We calculate the minimum direct gap, electron affinity and ionisation energy of 13 films that contain tin with PBE, using SIESTA, and collect the values in the table below. A relaxation with PBEsol precedes these calculations and supplies the crystal structures.

| crystal | crystal structure | film | minimum direct gap (eV) | electron affinity (eV) | ionisation energy (eV) |
|---|---|---|---|---|---|
| SrMoSnO6(11-20) | P312 | 10.7 Å | 1.50 | 5.2 | 6.72 |
| SnF2(001) | P2_12_12_1 | 8.2 Å | 4.34 | 1.8 | 5.59 |
| Na4SnS4(001) | P-42_1c | 3.5 Å | 2.32 | 3.0 | 5.33 |
| Mg2SiSnN4(100) | I-4 | 9.4 Å | 0.21 | 4.8 | 4.92 |
| Si3GeSn2(100) | Imm2 | 4.1 Å, H-capped | 1.53 | 3.3 | 4.84 |
| GeSn(110) | zinc blende | 4.3 Å, H-capped | 2.00 | 3.1 | 4.81 |
| Si2Sn(11-20) | P3m1 | 6.2 Å, H-capped | 1.51 | 3.2 | 4.73 |
| Mg2ZnSnO4(110) | I4mm | 8.7 Å | 2.02 | 2.7 | 4.68 |
| SiGe2Sn(11-20) | R3m | 6.2 Å, H-capped | 1.57 | 3.2 | 4.61 |
| SnPb4Se5(100) | I4/mmm | 4.3 Å | 1.43 | 3.1 | 4.52 |
| Si2GeSn(11-20) | R3m | 10.2 Å, H-capped | 1.00 | 3.4 | 4.41 |
| Si2Ge3Sn(100) | I-4m2 | 8.1 Å, H-capped | 0.96 | 3.4 | 4.34 |
| LuAuSn(110) | half-Heusler | 4.6 Å | 0.49 | 3.2 | 3.58 |

Where the electron affinity is larger, the minimum direct gap is mostly smaller. Counter to this tendency, the minimum direct gap of SrMoSnO6(11-20) (1.50 eV) is larger than that of LuAuSn(110) (0.49 eV), even though the electron affinity of SrMoSnO6(11-20) is larger (5.2 eV vs 3.2 eV). For the 6 crystals that contain silicon, the mean minimum direct gap comes to 1.13 eV. The remaining crystals average 2.01 eV. SnF2(001) has the largest minimum direct gap in the table, at 4.34 eV, and Mg2SiSnN4(100) the smallest, at 0.21 eV.